**Crystals that contain magnesium: minimum direct gap, effective hole mass and effective electron mass**

The table below lists the minimum direct gap, effective hole mass and effective electron mass of 10 crystals that contain magnesium. All values were calculated with PBEsol using the unnamed plane-wave code.

| crystal | minimum direct gap (eV) | hole mass (mₑ) | electron mass (mₑ) |
|---|---|---|---|
| Ca3LiMgB3N6 (R-3m) | 2.68 | 0.778 | 0.4 |
| KLuMgH6 (P3m1) | 2.13 | 0.336 | 0.5 |
| Mg2GeO4 (P-3m1) | 3.44 | 5.385 | 0.4 |
| Mg5ZnO6 (Cm) | 2.88 | 2.512 | 0.3 |
| MgZn4Se4S (R3m) | 1.37 | 0.299 | 0.1 |
| MgZnCd2Te4 (Amm2) | 0.96 | 0.205 | 0.1 |
| MgCd5SeS5 (P31m) | 1.29 | 0.382 | 0.1 |
| MgZn4Te5 (R3m) | 1.27 | 0.214 | 0.1 |
| MgZn5S6 (Pmm2) | 2.21 | 0.402 | 0.2 |
| MgZn2Se2S (Cmc2_1) | 1.96 | 0.394 | 0.2 |

Of all the crystals listed, Mg2GeO4 has the largest minimum direct gap, at 3.44 eV. The smallest minimum direct gap belongs to MgZnCd2Te4, at 0.96 eV. There is a tendency in the table for the minimum direct gap to be larger where the effective hole mass is larger. The tendency is not without exceptions. Compare MgCd5SeS5 with KLuMgH6: the effective hole mass of MgCd5SeS5, 0.382 mₑ, is larger than the 0.336 mₑ of KLuMgH6, and yet the minimum direct gap of MgCd5SeS5, 1.29 eV, is smaller than that of KLuMgH6, 2.13 eV.